# Computed minimum direct gaps of crystals that contain selenium

The table lists 9 crystals that contain selenium with their minimum direct gaps, calculated with TASK in GPAW. Each crystal structure had been relaxed with PBE beforehand. Only the mean atomic mass is taken from the formula. The other values are calculated.

```
crystal,structure,mean atomic mass (u),minimum direct gap (eV)
TaCu3Se4,P-43m,86,2.453
Cd4TeSe2S,Pm,96,1.573
Al2Cu2TeSe3,C2,68,1.927
Mg4Te3Se,P3m1,70,4.263
Pb4SeS3,Cmmm,125,1.430
Zn3CdSe4,P3m1,78,2.231
Ti4SeS7,R3m,41,0.260
CdPbSe2,P3m1,119,2.666
MgCdSe2,P3m1,74,2.874
```

The minimum direct gap and the mean atomic mass vary here without a clear connection. Mg4Te3Se has the largest minimum direct gap in the table, 4.263 eV, and Ti4SeS7 the smallest, 0.260 eV.